I ran HSE06 calculations in VASP for 8 films that contain aluminium, and the table below gives the band gap, ionisation energy and electron affinity that came out of them. Before these calculations, the structures were relaxed with PBEsol.

| crystal | crystal structure | film | band gap (eV) | ionisation energy (eV) | electron affinity (eV) |
|---|---|---|---|---|---|
| Al2GaAs3(100) | Imm2 | 4.0 Å | 2.6 | 5.966 | 3.4 |
| GaAlAs2(11-20) | P3m1 | 6.0 Å | 1.5 | 5.811 | 4.3 |
| AlN(10-10) | wurtzite | 8.1 Å | 3.7 | 6.476 | 2.7 |
| AlAs(110) | zinc blende | 10.0 Å | 1.4 | 5.813 | 4.4 |
| Al3AsP2(11-20) | P3m1 | 9.8 Å | 1.5 | 6.047 | 4.5 |
| AlInP2(11-20) | P3m1 | 6.0 Å | 1.8 | 6.022 | 4.2 |
| Al2InP3(010) | Imm2 | 17.8 Å | 1.7 | 5.970 | 4.3 |
| AlCuTe2(11-20) | P3m1 | 8.5 Å | 1.6 | 5.713 | 4.1 |

Al3AsP2(11-20) comes out with the largest electron affinity in the table (4.5 eV), and AlN(10-10) with the smallest electron affinity (2.7 eV). The band gap and the electron affinity broadly run against each other here, so that a larger band gap usually comes with a smaller electron affinity.

An example that does not follow the pattern is Al3AsP2(11-20), whose band gap of 1.5 eV exceeds the 1.4 eV of AlAs(110), while the electron affinity of Al3AsP2(11-20) (4.5 eV) is larger than that of AlAs(110) (4.4 eV). If you separate out the 3 crystals that contain phosphorus, their mean electron affinity is 4.3 eV, against 3.8 eV for the remaining ones.